Nitrogen vacancies: outward shift of the neighbours and maximum shift of a host atom

The outward shift of the neighbours and maximum shift of a host atom of 11 nitrogen vacancies follow. They were calculated with MACE, using MACE-MPA-0.

```
crystal	crystal structure	defect	mean outward shift of neighbours (Å)	max. shift of a host atom (Å)
Zr2N	P4_2/mnm	N vacancy, cell of 23 atoms	0.046	0.07
Zr4N3	R3m	N vacancy (site 1 of 3), cell of 27 atoms	0.040	0.04
ZrN	NiAs type	N vacancy, cell of 35 atoms	0.037	0.09
TaNbN2	Pmm2	N vacancy (next to 2 Nb and 4 Ta), cell of 31 atoms	-0.005	0.01
TaNb3N4	Pmm2	N vacancy (next to 5 Nb and 1 Ta), cell of 31 atoms	-0.005	0.01
Si5GeN8	I-4	N vacancy (next to 1 Ge and 2 Si), cell of 27 atoms	-0.082	0.28
Si3N4	P31c	N vacancy (site 3 of 4), cell of 27 atoms	-0.083	0.11
LiPN2	I-42d	N vacancy, cell of 31 atoms	-0.089	0.12
GaN	wurtzite	N vacancy, cell of 35 atoms	-0.095	0.10
ScAlInN3	P3m1	N vacancy (next to 3 In and 1 Sc), cell of 47 atoms	-0.120	0.15
AlB2N3	Cm	N vacancy (next to 1 B), cell of 29 atoms	-0.167	0.19
```

The outward shift of the neighbours is largest for the N vacancy in Zr2N, 0.046 Å, and smallest for the N vacancy in AlB2N3, -0.167 Å. There is a negative tendency. Where the outward shift of the neighbours is larger, the maximum shift of a host atom is mostly smaller. Not every pair fits. For the N vacancy in Si5GeN8 the outward shift of the neighbours is -0.082 Å and the maximum shift of a host atom is 0.28 Å. For the N vacancy in GaN they are -0.095 Å and 0.10 Å. The maximum shift of a host atom of the N vacancy in Si5GeN8 is larger, although its outward shift of the neighbours is larger. The tendency also fails for the N vacancy in Zr2N compared with the N vacancy in TaNbN2. The N vacancy in Zr2N has the larger outward shift of the neighbours (0.046 Å against -0.005 Å). Its maximum shift of a host atom is nevertheless larger (0.07 Å against 0.01 Å). The outward shift of the neighbours is almost equal for the N vacancy in Si5GeN8 (-0.082 Å) and the N vacancy in Si3N4 (-0.083 Å). The maximum shift of a host atom is not: 0.28 Å against 0.11 Å. Split the table. The 3 crystals that contain zirconium average 0.041 Å in outward shift of the neighbours. The others average -0.081 Å.